I calculated the minimum direct gaps of 10 crystals that contain chlorine with PBE0@PBE, using GPAW, and collected the results in the table below. The geometries were relaxed with r2SCAN+D3(BJ) in a separate step before I ran these calculations. The mean atomic mass follows from the chemical formula alone, so it is not a computed result.

| crystal | structure | minimum direct gap (eV) | mean atomic mass (u) |
|---|---|---|---|
| BeCl2 | Ibam | 8.795 | 26.64 |
| LiCl | I4/mmm | 8.110 | 21.20 |
| AlCl3 | C2/m | 7.485 | 33.33 |
| ZnCdBr2Cl2 | Cm | 5.289 | 68.08 |
| CdCl2 | P-4m2 | 5.032 | 61.10 |
| Cd3Br4Cl2 | P-1 | 5.000 | 80.86 |
| Hg3Bi2S2Cl8 | C2/m | 4.837 | 91.16 |
| BiClO | P4/nmm | 4.821 | 86.81 |
| AuCl3 | P2_1/c | 3.279 | 75.83 |
| TaI2Cl2 | Immm | 2.641 | 101.13 |

I see a tendency for crystals with a larger minimum direct gap to have a lower mean atomic mass, with some exceptions. Compare Hg3Bi2S2Cl8 with AuCl3. With 4.837 eV against 3.279 eV, Hg3Bi2S2Cl8 has a larger minimum direct gap, yet its mean atomic mass of 91.16 u is higher than the 75.83 u of AuCl3. In this table BeCl2 reaches the largest minimum direct gap, 8.795 eV, while TaI2Cl2 has the smallest minimum direct gap, 2.641 eV.